# Formation energy, effective electron mass, minimum direct gap and mean nearest-neighbour distance of crystals of space group Imm2

For 12 crystals of space group Imm2, formation energy, effective electron mass, minimum direct gap and mean nearest-neighbour distance were calculated with PBEsol using VASP. The results are listed below.

| crystal | formation energy (eV/atom) | electron mass (mₑ) | minimum direct gap (eV) | mean nearest-neighbour distance (Å) |
|---|---|---|---|---|
| NaLaSn2O6 | -2.216 | 0.41 | 2.22 | 2.1191 |
| MgSiO3 | -2.734 | 0.37 | 4.56 | 1.8146 |
| Al5B2P7 | -0.376 | 0.34 | 0.78 | 2.1780 |
| Ga2BP3 | -0.291 | 0.33 | 1.03 | 2.1037 |
| BaCaSn2O6 | -2.299 | 0.33 | 1.77 | 2.1526 |
| Mg2Cd2SiGeO8 | -2.073 | 0.27 | 1.71 | 1.8523 |
| Be2HgTe2Se | -0.304 | 0.23 | 0.94 | 2.4247 |
| MgPb2SeS2 | -0.776 | 0.22 | 1.02 | 2.7495 |
| Hg2PbTe2Se | -0.139 | 0.19 | 0.47 | 2.7992 |
| YGaInN3 | -0.572 | 0.10 | 0.76 | 2.2053 |
| MgZnHgTe3 | -0.436 | 0.07 | 0.67 | 2.7197 |
| Mg2Hg3Te5 | -0.403 | 0.04 | 0.33 | 2.7978 |

Of all entries, Hg2PbTe2Se shows the largest mean nearest-neighbour distance and MgSiO3 the smallest: 2.7992 Å against 1.8146 Å. The table shows a tendency for mean nearest-neighbour distance to be smaller where minimum direct gap is larger. An exception: MgPb2SeS2 has a minimum direct gap of 1.02 eV against 0.76 eV for YGaInN3, so the larger value, but a mean nearest-neighbour distance of 2.7495 Å against 2.2053 Å, which is larger. NaLaSn2O6 and Mg2Cd2SiGeO8 also break the tendency. NaLaSn2O6 has the larger minimum direct gap of the two, 2.22 eV against 1.71 eV, but its mean nearest-neighbour distance of 2.1191 Å is larger than the 1.8523 Å of Mg2Cd2SiGeO8. For Ga2BP3 and MgPb2SeS2, minimum direct gap is nearly equal at 1.03 eV and 1.02 eV, while mean nearest-neighbour distance differs clearly, 2.1037 Å against 2.7495 Å.